**Data brief on films that contain mercury: electron affinity, surface energy, ionisation energy and band gap**

I ran r2SCAN calculations in GPAW 26.7.0 on 10 films that contain mercury, and the table below collects their electron affinity, surface energy, ionisation energy and band gap.

| crystal | crystal structure | film | electron affinity (eV) | surface energy (J/m²) | ionisation energy (eV) | band gap (eV) |
|---|---|---|---|---|---|---|
| K4HgP2(11-20) | R-3m | 8.4 Å | 2.2 | 0.344 | 2.81 | 0.64 |
| Hg3Te2Se(100) | I-4m2 | 9.0 Å | 4.4 | 0.153 | 5.24 | 0.85 |
| KHgAs(11-20) | P6_3/mmc | 9.0 Å | 2.9 | 0.371 | 3.99 | 1.06 |
| HgSe(11-20) | wurtzite | 8.9 Å | 4.6 | 0.154 | 5.67 | 1.12 |
| CdHgTeS(11-20) | P3m1 | 6.6 Å | 4.1 | 0.188 | 5.80 | 1.70 |
| ZnBeHgTe3(010) | Cm | 8.5 Å | 3.4 | 0.247 | 5.42 | 1.99 |
| CdHgS2(100) | Pmn2_1 | 6.3 Å | 4.1 | 0.344 | 6.16 | 2.01 |
| MgHgSe2(11-20) | R3m | 4.3 Å | 3.8 | 0.305 | 6.13 | 2.35 |
| ZnHgTeS(11-20) | P3m1 | 4.3 Å | 3.6 | 0.189 | 5.97 | 2.40 |
| Mg3HgSe2S2(11-20) | P3m1 | 4.1 Å | 3.3 | 0.280 | 6.31 | 2.99 |

The highest ionisation energy in the table belongs to Mg3HgSe2S2(11-20), at 6.31 eV, and the lowest to K4HgP2(11-20), at 2.81 eV. The ionisation energy and the band gap tend to rise together in this table. Compare CdHgS2(100) with ZnHgTeS(11-20): CdHgS2(100) has the higher ionisation energy (6.16 eV versus 5.97 eV), but a band gap (2.01 eV) that is smaller than that of ZnHgTeS(11-20) (2.40 eV). Averaged over the 4 crystals that contain sulfur, the ionisation energy is 6.06 eV, against 4.88 eV for the rest.